**Calculated minimum optical phonon frequency, bulk modulus, density of states near the Fermi level and maximum zone-centre phonon frequency without LO shift for crystals of space group P6_3/mmc that contain tin**

VASP 6.6.1 calculations at the PBEsol level provide the minimum optical phonon frequency, bulk modulus, density of states near the Fermi level and maximum zone-centre phonon frequency without LO shift listed here for 7 crystals of space group P6_3/mmc that contain tin.

| crystal | min. optical phonon at Γ (cm⁻¹) | bulk modulus (GPa) | DOS within 0.2 eV of the Fermi level (states/eV per atom) | max. phonon at Γ, no LO shift (cm⁻¹) |
|---|---|---|---|---|
| V2SnC | 75 | 148 | 0.74 | 695.4 |
| Ti2Sn | 66 | 125 | 0.61 | 287.2 |
| Ni2Sn | 53 | 169 | 0.61 | 262.2 |
| Al3Sn | 43 | 67 | 0.51 | 239.8 |
| Mg3Sn | 78 | 44 | 0.45 | 251.3 |
| Mg2Sn | 31 | 47 | 0.34 | 245.1 |
| LiAuSn | 31 | 71 | 0.27 | 310.7 |

Of all entries, V2SnC has the highest density of states near the Fermi level, at 0.74 states/eV per atom, and LiAuSn the lowest, at 0.27 states/eV per atom. Crystals with a higher bulk modulus mostly have a higher density of states near the Fermi level as well. Not every pair follows this. For LiAuSn, the bulk modulus is higher than for Mg3Sn (71 GPa against 44 GPa), but the density of states near the Fermi level is lower (0.27 states/eV per atom against 0.45 states/eV per atom).